# Shear modulus, elastic constant C44 and mean nearest-neighbour distance of crystals of two elements

Below are the shear modulus, elastic constant C44 and mean nearest-neighbour distance of 6 crystals of two elements. The values are results of PET-OMAD-S calculations carried out with UPET.

| crystal | structure | shear modulus (GPa) | C44 (GPa) | mean nearest-neighbour distance (Å) |
|---|---|---|---|---|
| W3Si4 | I4/mmm | 153.52 | 184.2 | 2.574 |
| AgMo3 | Cu3Au type | 80.23 | 129.6 | 2.791 |
| V2Al | I4/mmm | 61.01 | 83.8 | 2.547 |
| In2Se3 | R-3c | 17.25 | 12.4 | 2.693 |
| CaSi2 | P4_332 | 13.08 | 20.9 | 2.592 |
| Zn3Sb | Cu3Au type | 3.21 | 1.3 | 2.940 |

A higher elastic constant C44 usually goes together with a higher shear modulus in this table. This does not hold for CaSi2 and In2Se3: CaSi2 has the higher elastic constant C44 of the two, 20.9 GPa compared with 12.4 GPa, while its shear modulus of 13.08 GPa is lower than the 17.25 GPa of In2Se3. The shear modulus ranges from 3.21 GPa for Zn3Sb to 153.52 GPa for W3Si4.